# Surface energy and electron affinity of films that contain indium

The table lists the surface energy and electron affinity of 16 films that contain indium. The values were calculated with PBE in GPAW.

```
crystal	crystal structure	film	surface energy (J/m²)	electron affinity (eV)
In2O3(0001)	R-3c	12.3 Å	1.035	5.074
InAuAsCl(100)	Pmn2_1	4.1 Å	0.021	4.594
GaInS3(10-10)	R32	3.7 Å	0.016	4.518
AgInTe2(11-20)	R3m	7.0 Å	0.202	4.494
GaIn2Sb3(010)	Imm2	6.9 Å	0.416	4.443
InCuO2(11-20)	P6_3/mmc	5.0 Å	0.838	4.396
In2CS(11-20)	R3m	7.7 Å	0.734	4.382
In2SbAs(11-20)	R3m	6.8 Å	0.404	4.361
InAs(110)	zinc blende	10.8 Å	0.460	4.265
In3Sb2P(100)	I-4m2	9.1 Å	0.381	4.135
InSb(11-20)	wurtzite	11.7 Å	0.311	4.015
LiInTe2(110)	I-42d	11.5 Å	0.278	3.957
Lu2In3N5(010)	Immm	9.5 Å	0.831	3.796
AlGaInAs3(100)	Imm2	4.2 Å	0.454	3.754
GaIn2As3(100)	Imm2	4.3 Å	0.378	3.644
ScInN2(010)	Cmmm	11.5 Å	0.916	3.639
```

Knowing the electron affinity of a crystal in this table says little about its surface energy. The surface energy of In2O3(0001) is 1.035 J/m². This is the highest value in the table. The surface energy of GaInS3(10-10) is the lowest, at 0.016 J/m².